For 12 elemental crystals, the elastic constant C12, elastic constant C11 and volume per atom were computed at the revPBE level with SIESTA 5.4.2. The results are collected in the table.

| crystal | structure | C12 (GPa) | C11 (GPa) | volume per atom (Å³) |
|---|---|---|---|---|
| Pt | fcc | 216.6 | 278.82 | 15.79 |
| Pd | fcc | 143.7 | 182.59 | 15.53 |
| Ni | fcc | 142.5 | 221.59 | 11.15 |
| V | bcc | 135.9 | 250.41 | 13.78 |
| Au | fcc | 119.6 | 140.79 | 18.62 |
| C | P6_3/mmc | 88.0 | 1139.96 | 5.84 |
| Si | P6_3/mmc | 47.4 | 175.60 | 20.87 |
| Sn | I4/mmm | 38.4 | 50.69 | 29.19 |
| Hg | I4/mmm | 24.7 | 44.20 | 24.32 |
| Mg | hcp | 24.1 | 59.92 | 23.42 |
| Sr | bcc | 14.3 | 26.34 | 52.92 |
| Ba | bcc | 11.4 | 38.48 | 58.18 |

Of all entries, the volume per atom is largest for Ba (58.18 Å³) and smallest for C (5.84 Å³). Where the elastic constant C11 is higher, the volume per atom is, as a rule, smaller. Against this trend, the volume per atom of Pt (15.79 Å³) is larger than that of Ni (11.15 Å³), even though the elastic constant C11 of Pt (278.82 GPa) is higher than that of Ni (221.59 GPa).

Slightly too low densities are usually obtained with revPBE, since its volumes are slightly larger than measured.